**Computed maximum gap near the Fermi level and maximum atomic spin moment of point defects in crystals that contain aluminium**

We calculate the maximum gap near the Fermi level and maximum atomic spin moment of 7 point defects in crystals that contain aluminium with vdW-DF-cx, using SIESTA, and collect the results in the table below. We take the crystal structures as relaxed with PBEsol and do not relax them again.

| crystal | crystal structure | defect | max. gap near the Fermi level (eV) | max. spin moment of an atom (μB) |
|---|---|---|---|---|
| Al2O3 | R-3c | P-doped, cell of 40 atoms | 2.7 | 0.59 |
| TaAlO4 | Cmmm | W-doped, cell of 24 atoms | 0.9 | 0.50 |
| ScAl2GaN4 | Pm | C-doped, +3% biaxial strain in the (010) plane, cell of 32 atoms | 2.1 | 0.49 |
| Al3NO3 | R-3m | N vacancy, cell of 55 atoms | 2.8 | 0.36 |
| AlN | wurtzite | Sn-doped, cell of 48 atoms | 3.2 | 0.21 |
| BaAl2B2O7 | R32 | Ba vacancy, cell of 47 atoms | 4.9 | 0.20 |
| ScAlGa2O6 | R3 | Cd-doped, cell of 40 atoms | 3.6 | 0.10 |

The maximum gap near the Fermi level is largest for the Ba vacancy in BaAl2B2O7, at 4.9 eV, and smallest for W-doped TaAlO4, at 0.9 eV. The maximum atomic spin moment and the maximum gap near the Fermi level tend to run in opposite directions: where the maximum atomic spin moment is larger, the maximum gap near the Fermi level is usually smaller. P-doped Al2O3 departs from this tendency. Its maximum atomic spin moment is larger than that of W-doped TaAlO4 (0.59 μB against 0.50 μB), but its maximum gap near the Fermi level is larger (2.7 eV against 0.9 eV).